Here we compare 13 crystals that contain arsenic by their band gap and density. The values are not measured but calculated, with r2SCAN in VASP. The mean atomic mass needs no calculation of this kind, since it follows from the formula alone.

| crystal | band gap (eV) | mean atomic mass (u) | density (g/cm³) |
|---|---|---|---|
| YAsO4 (I4_1/amd) | 4.716 | 38.0 | 4.79 |
| Ga3B2SbAs3N3 (P31m) | 0.000 | 51.6 | 5.75 |
| CuAg2AsS4 (I-4) | 0.618 | 60.3 | 4.78 |
| AlGa3InAs4N (Cm) | 0.000 | 66.5 | 5.32 |
| Cu3AsSe3 (R3c) | 0.501 | 71.8 | 6.16 |
| Ca8Bi3AsO2 (Amm2) | 1.345 | 75.3 | 4.85 |
| GaIn6As6N (R3m) | 0.000 | 87.3 | 5.55 |
| La2AsN (R-3m) | 0.000 | 91.7 | 6.45 |
| Ta2NbAsC2 (Pm) | 0.000 | 92.3 | 10.60 |
| GaInSbAs (Ima2) | 0.000 | 95.3 | 5.51 |
| Eu4As2O (I4/mmm) | 0.000 | 110.5 | 7.24 |
| GaInBiAs (Cm) | 0.000 | 117.1 | 6.45 |
| HfIrAs (half-Heusler) | 0.000 | 148.5 | 13.10 |

By and large, mean atomic mass and density rise together in this table, with a higher mean atomic mass usually meaning a higher density. Not every pair fits, however. For Ca8Bi3AsO2 and Ga3B2SbAs3N3 the mean atomic mass is 75.3 u and 51.6 u, and the density is 4.85 g/cm³ and 5.75 g/cm³, so the higher mean atomic mass here goes with the lower density. Density is the mean atomic mass divided by the volume per atom. For Ca8Bi3AsO2 the mean atomic mass is larger than for Ga3B2SbAs3N3, but the volume per atom is 25.778 Å³ against 14.914 Å³, and this extra room is why Ca8Bi3AsO2 ends up less dense. A similar mean atomic mass does not mean a similar density. For La2AsN the values are 91.7 u and 6.45 g/cm³, for Ta2NbAsC2 they are 92.3 u and 10.60 g/cm³. The highest density in the table belongs to HfIrAs, at 13.10 g/cm³, and the lowest to CuAg2AsS4, at 4.78 g/cm³.